Substitution energy, change in volume per atom and distance to the site's neighbours of tin-doped crystals

For 8 tin-doped crystals, the substitution energy, change in volume per atom and distance to the site's neighbours were computed at the r2SCAN level with the unnamed plane-wave code. The table gives the results.

| crystal | crystal structure | defect | substitution energy (eV) | change in volume (%) | mean distance to neighbours (Å) |
|---|---|---|---|---|---|
| IrGe4 | P3_121 | Sn-doped, cell of 30 atoms | 0.1 | 1.473 | 2.69 |
| Mg4Ag3Au | Im-3m | Sn-doped, cell of 32 atoms | 0.6 | 1.052 | 2.92 |
| Zr5Ge3 | P6_3/mcm | Sn-doped, cell of 32 atoms | 0.9 | 1.273 | 3.02 |
| Al2Ga4Sb5As | P3m1 | Sn-doped, cell of 48 atoms | 1.1 | 0.005 | 2.63 |
| BaCd2P2 | P-3m1 | Sn-doped, cell of 30 atoms | 1.9 | 2.222 | 2.83 |
| Al4Ga4As3P5 | Cm | Sn-doped, cell of 32 atoms | 2.7 | 2.356 | 2.58 |
| ScTlS2 | P6_3/mmc | Sn-doped, +1% biaxial strain in the (0001) plane, cell of 32 atoms | 4.8 | 0.384 | 2.65 |
| TiNb3N4 | P-6m2 | Sn-doped, cell of 32 atoms | 6.0 | 2.018 | 2.30 |

Crystals with a larger distance to the site's neighbours mostly have a lower substitution energy. Sn-doped Zr5Ge3 and Sn-doped IrGe4 go against this tendency. Sn-doped Zr5Ge3 has the larger distance to the site's neighbours (3.02 Å against 2.69 Å), yet its substitution energy, 0.9 eV, is higher than that of Sn-doped IrGe4, 0.1 eV. For Sn-doped Al2Ga4Sb5As the distance to the site's neighbours is 2.63 Å and the substitution energy 1.1 eV. For Sn-doped ScTlS2 the values are 2.65 Å and 4.8 eV, close in the first and clearly different in the second. The substitution energy is highest for Sn-doped TiNb3N4 at 6.0 eV and lowest for Sn-doped IrGe4 at 0.1 eV.